We calculated longitudinal speed of sound and maximum zone-centre phonon frequency without LO shift for 15 crystals of space group P4/mmm. The method was CHGNet 0.3.0, and the program was the chgnet package. The calculations say nothing about whether each crystal can be made. Some are only known on paper.

\begin{tabular}{lrr}
\hline
crystal & longitudinal speed of sound (km/s) & max. phonon at Γ, no LO shift (cm⁻¹) \\
\hline
SrFeCO2 & 5.5 & 456.7 \\
BaHfSO2 & 4.9 & 341.0 \\
CrMoO6 & 8.0 & 706.9 \\
CsGaRu2O6 & 6.1 & 614.8 \\
BaSrHf2O6 & 5.8 & 701.4 \\
Ba2NbFeO6 & 5.9 & 643.7 \\
CuSnPF & 4.1 & 288.6 \\
BaCaMn2O6 & 5.1 & 396.1 \\
Ba2NbBiO6 & 4.9 & 694.8 \\
Sr3Zr2HfO9 & 6.6 & 783.8 \\
SrTiFe2O6 & 7.4 & 723.2 \\
Ba2TaFeO6 & 5.4 & 616.0 \\
BaSnSO2 & 5.2 & 453.4 \\
Ba2VNiO6 & 5.5 & 618.8 \\
Ba2VFeO6 & 5.9 & 577.4 \\
\hline
\end{tabular}

The maximum zone-centre phonon frequency without LO shift ranges from 288.6 cm⁻¹ for CuSnPF to 783.8 cm⁻¹ for Sr3Zr2HfO9. Where the longitudinal speed of sound is higher, the maximum zone-centre phonon frequency without LO shift is usually higher too. The tendency does not hold for SrFeCO2 and Ba2NbBiO6. SrFeCO2 has a higher longitudinal speed of sound (5.5 km/s vs. 4.9 km/s). Its maximum zone-centre phonon frequency without LO shift is nonetheless lower (456.7 cm⁻¹ vs. 694.8 cm⁻¹). CsGaRu2O6 and BaSrHf2O6 form one more exception. CsGaRu2O6 has the higher longitudinal speed of sound of the two, 6.1 km/s against 5.8 km/s. Its maximum zone-centre phonon frequency without LO shift is lower all the same, 614.8 cm⁻¹ against 701.4 cm⁻¹. In the series Ba2VFeO6 577.4 cm⁻¹, Ba2NbFeO6 643.7 cm⁻¹, Ba2TaFeO6 616.0 cm⁻¹, one element moves down a group. The maximum zone-centre phonon frequency without LO shift does not change in one direction throughout.